# Poisson's ratio, transverse speed of sound, longitudinal speed of sound and density for a set of crystals of space group R3

The table below lists the Poisson's ratio, transverse speed of sound, longitudinal speed of sound and density of 20 crystals of space group R3, all calculated with PBEsol in the unnamed plane-wave code. These results do not tell us which of the crystals can be made. Some of them exist only on paper.

| crystal | Poisson's ratio | transverse speed of sound (km/s) | longitudinal speed of sound (km/s) | density (g/cm³) |
|---|---|---|---|---|
| KNaSb2O6 | 0.26 | 2.63 | 4.6 | 4.58 |
| SrCa2Ga3Ge3H3 | 0.19 | 3.00 | 4.9 | 4.73 |
| MgZn3Cd2O6 | 0.38 | 2.30 | 5.3 | 5.72 |
| Ru4Te5Se3 | 0.24 | 3.14 | 5.4 | 8.85 |
| Lu3YO6 | 0.31 | 2.85 | 5.4 | 8.65 |
| AlGaIn2S6 | 0.34 | 2.70 | 5.5 | 4.38 |
| Ru8SiGe7 | 0.30 | 3.02 | 5.7 | 10.02 |
| AlGa2InS6 | 0.33 | 2.87 | 5.7 | 4.22 |
| AlGa4InP6 | 0.26 | 3.40 | 6.0 | 4.00 |
| Ti2ZnCdO6 | 0.36 | 3.07 | 6.6 | 5.62 |
| Al3InS6 | 0.29 | 3.59 | 6.7 | 3.54 |
| YSc2InO6 | 0.32 | 3.63 | 7.1 | 5.19 |
| YScGa2O6 | 0.32 | 3.66 | 7.1 | 5.48 |
| LaScAlGaO6 | 0.28 | 3.94 | 7.2 | 5.80 |
| AlGa2InO6 | 0.31 | 3.81 | 7.2 | 6.18 |
| LaAl2GaO6 | 0.29 | 3.97 | 7.3 | 5.74 |
| Fe8Si7Ge | 0.24 | 4.57 | 7.9 | 6.86 |
| Ti2AlCuO6 | 0.33 | 4.10 | 8.1 | 4.83 |
| Al3InO6 | 0.27 | 4.76 | 8.5 | 5.12 |
| Si13C | 0.23 | 5.28 | 8.9 | 2.45 |

The density ranges from 2.45 g/cm³ for Si13C up to 10.02 g/cm³ for Ru8SiGe7. We find no clear pattern linking the longitudinal speed of sound to the density in this set. Of the crystals in the table, 3 contain germanium. Their density averages 7.20 g/cm³, against 5.31 g/cm³ for the others.